Formation energy and band gap across crystals of space group C2/m, calculated values

For 8 crystals of space group C2/m I calculated the formation energy and band gap with PBEsol in Quantum ESPRESSO 7.5. The results are in the table that follows. Mean atomic mass is fixed by the formula, so it is not a result of these calculations.

| crystal | formation energy (eV/atom) | band gap (eV) | mean atomic mass (u) |
|---|---|---|---|
| CoCu3 | 0.13 | 0.000 | 62.4 |
| Ga2In3N5 | 0.06 | 0.276 | 55.4 |
| Ga2PN | -0.21 | 0.000 | 46.1 |
| Ni5Si3Ge2 | -0.31 | 0.000 | 52.3 |
| BaHgPb | -0.57 | 0.000 | 181.7 |
| Hf4SiGeN8 | -1.20 | 0.876 | 66.2 |
| Ca6As2PI3 | -1.52 | 1.401 | 66.8 |
| RbKTa2O6 | -2.70 | 3.635 | 58.2 |

I see a tendency for the formation energy to run against the band gap: where the band gap is larger, the formation energy is mostly lower. I find that Ga2In3N5 and BaHgPb break the tendency. Ga2In3N5 has the larger band gap (0.276 eV to 0.000 eV), while its formation energy, 0.06 eV/atom, is higher than that of BaHgPb, -0.57 eV/atom. Some of these crystals exist only on paper, and calculations like these do not show which of them can be made.